Below are 8 crystals that contain platinum with their density of states near the Fermi level, degree of spin polarisation near the Fermi level and maximum atomic spin moment. All values were calculated with AM05 using Quantum ESPRESSO. For the structures, we relied on a prior relaxation with PBEsol.

| crystal | structure | DOS within 0.2 eV of the Fermi level (states/eV per atom) | degree of spin polarisation (%) | max. spin moment of an atom (μB) |
|---|---|---|---|---|
| CoPt | P4/mmm | 1.109 | 64.1 | 1.927 |
| Co3PdPt3 | R3 | 0.993 | 57.2 | 1.960 |
| FeCo2Pt | Pmmm | 1.077 | 42.9 | 2.604 |
| FePt | P4/mmm | 0.651 | 37.5 | 2.916 |
| Fe3Pt5 | Pm | 0.925 | 26.3 | 2.926 |
| FeNiPt2 | P2/m | 0.932 | 59.8 | 3.024 |
| Fe2Ni3Pt3 | P-4m2 | 0.828 | 56.3 | 3.078 |
| Mn3Ni2PtSb3 | P3m1 | 0.252 | 89.9 | 3.603 |

Among these, CoPt has the highest density of states near the Fermi level (1.109 states/eV per atom) and Mn3Ni2PtSb3 has the lowest density of states near the Fermi level (0.252 states/eV per atom). There is a general tendency here: the maximum atomic spin moment is mostly smaller where the density of states near the Fermi level is higher. Not every pair fits. The density of states near the Fermi level of FeNiPt2 is higher than that of FePt (0.932 states/eV per atom against 0.651 states/eV per atom), and still the maximum atomic spin moment of FeNiPt2 is larger (3.024 μB against 2.916 μB).